For 17 crystals that contain arsenic, the table gives the band gaps. The calculations used HSE06@PBE as implemented in GPAW 26.7.0. All structures were first relaxed with r2SCAN. The mean atomic mass follows directly from the formula and was not calculated.

| crystal | structure | mean atomic mass (u) | band gap (eV) |
|---|---|---|---|
| Ta2SbAsO8 | P1 | 57 | 3.853 |
| KAsCO | R3m | 36 | 3.638 |
| B6As | R-3m | 20 | 3.394 |
| LiAsCl6 | R-3 | 37 | 2.464 |
| Al3In3AsP5 | Cm | 55 | 2.231 |
| Al2Ga2AsP3 | Cm | 45 | 2.087 |
| Al4As3P | Pmm2 | 45 | 1.973 |
| ZnSiAs2 | I-42d | 61 | 1.769 |
| Al2Ga4As3P3 | P3m1 | 54 | 1.602 |
| Ga7BAs8 | Pm | 69 | 1.129 |
| In5AsP4 | Cm | 77 | 0.996 |
| Ca2ZnAs2 | I4/mmm | 59 | 0.941 |
| Al3In3Sb5As | Pmm2 | 92 | 0.930 |
| Ga6SbAs3P2 | Cm | 69 | 0.860 |
| In3AsP2 | Pmm2 | 80 | 0.855 |
| In3AsP2 | P3m1 | 80 | 0.804 |
| Mg6Sb3As | R-3m | 59 | 0.735 |

The largest band gap in the table is that of Ta2SbAsO8, 3.853 eV. The smallest is that of Mg6Sb3As, 0.735 eV. In general, a higher mean atomic mass goes with a smaller band gap, with some exceptions.

Compare In5AsP4 and Mg6Sb3As. The mean atomic mass is 77 u for In5AsP4 and 59 u for Mg6Sb3As. The band gap of In5AsP4, 0.996 eV, is nevertheless larger than that of Mg6Sb3As, 0.735 eV. Ta2SbAsO8 and Al2Ga2AsP3 are also an exception. Ta2SbAsO8 has the higher mean atomic mass (57 u against 45 u), yet its band gap is larger (3.853 eV against 2.087 eV).